### Crystals that contain potassium, calculated maximum atomic spin moment and band gap on the k-point mesh

For 8 crystals that contain potassium we have calculated the maximum atomic spin moment and band gap on the k-point mesh with r2SCAN, and the runs were done in VASP. The results are tabulated below. Before these calculations, all structures were relaxed with PBE+U. Zero stands for any gap under 0.1 eV. The mean atomic mass is not a calculated result. It follows directly from the formula.

| crystal | max. spin moment of an atom (μB) | gap on the k-point mesh (eV) | mean atomic mass (u) |
|---|---|---|---|
| K4Mn3ZnF12 (Im-3m) | 4.61 | 2.5 | 31 |
| K2LiFe3F12 (C2/m) | 4.27 | 1.8 | 27 |
| KCoSi3O8 (P-1) | 3.04 | 0.8 | 24 |
| K2LiMnF6 (I4/mmm) | 3.72 | 0.7 | 25 |
| K3VB2O6 (Pnnm) | 1.86 | 0.6 | 24 |
| K2V6O13 (C2/m) | 1.22 | 0.4 | 28 |
| K2Mn2ZnO6 (C222_1) | 2.85 | 0.1 | 32 |
| Cs4K2Mn2O7 (P2_1/c) | 2.78 | 0.1 | 55 |

There is a general tendency in the table for a larger maximum atomic spin moment to go with a larger band gap on the k-point mesh, although it does not hold for every pair. K2Mn2ZnO6 goes against this: its maximum atomic spin moment is larger than that of K3VB2O6 (2.85 μB against 1.86 μB), yet its band gap on the k-point mesh is smaller (0.1 eV against 0.6 eV). Mean maximum atomic spin moment: 2.35 μB for the 5 crystals that contain oxygen, 4.20 μB for all the others.

These results do not establish that each crystal can be made. Some have only ever been proposed on paper.